### Crystals of space group Pm that contain germanium and their density, mean nearest-neighbour distance and minimum direct gap

The density, mean nearest-neighbour distance and minimum direct gap of 7 crystals of space group Pm that contain germanium were calculated with PBEsol in VASP 6.6.1, and the results are collected in the following table. The mean atomic mass is not a result of the calculations but follows directly from the chemical formula.

```json
[
  {"crystal": "Zn2CdGeO4", "density (g/cm³)": 6.1, "mean nearest-neighbour distance (Å)": 1.9610, "minimum direct gap (eV)": 1.72, "mean atomic mass (u)": 47.47},
  {"crystal": "CsRbGe2Br6", "density (g/cm³)": 3.9, "mean nearest-neighbour distance (Å)": 2.7081, "minimum direct gap (eV)": 3.07, "mean atomic mass (u)": 84.31},
  {"crystal": "MgZn2GeO4", "density (g/cm³)": 4.8, "mean nearest-neighbour distance (Å)": 1.9656, "minimum direct gap (eV)": 2.12, "mean atomic mass (u)": 36.46},
  {"crystal": "SiGePbN4", "density (g/cm³)": 6.7, "mean nearest-neighbour distance (Å)": 1.8719, "minimum direct gap (eV)": 0.48, "mean atomic mass (u)": 51.99},
  {"crystal": "Si3Ge2PbN8", "density (g/cm³)": 5.4, "mean nearest-neighbour distance (Å)": 1.7860, "minimum direct gap (eV)": 1.47, "mean atomic mass (u)": 39.20},
  {"crystal": "Hf3SiGe2N8", "density (g/cm³)": 7.0, "mean nearest-neighbour distance (Å)": 1.8692, "minimum direct gap (eV)": 2.05, "mean atomic mass (u)": 58.63},
  {"crystal": "Si5Ge7", "density (g/cm³)": 4.2, "mean nearest-neighbour distance (Å)": 2.3884, "minimum direct gap (eV)": 0.44, "mean atomic mass (u)": 54.07}
]
```

Mean nearest-neighbour distance and density are negatively correlated in this set: crystals whose mean nearest-neighbour distance is larger mostly have a lower density. SiGePbN4 and Si3Ge2PbN8 run counter to this tendency. With 1.8719 Å, SiGePbN4 has a larger mean nearest-neighbour distance than Si3Ge2PbN8 with 1.7860 Å, but a higher density: 6.7 g/cm³ compared with 5.4 g/cm³. The mean density is 6.4 g/cm³ for the 3 crystals that contain nitrogen and 4.8 g/cm³ for all other crystals in the table. No crystal in the table exceeds the density of Hf3SiGe2N8 (7.0 g/cm³), and none falls below that of CsRbGe2Br6 (3.9 g/cm³). For Zn2CdGeO4 and MgZn2GeO4, the mean nearest-neighbour distance is almost the same (1.9610 Å versus 1.9656 Å), whereas the density differs clearly (6.1 g/cm³ versus 4.8 g/cm³).

Calculations such as these cannot establish that every crystal listed can be made. Some of them exist only on paper.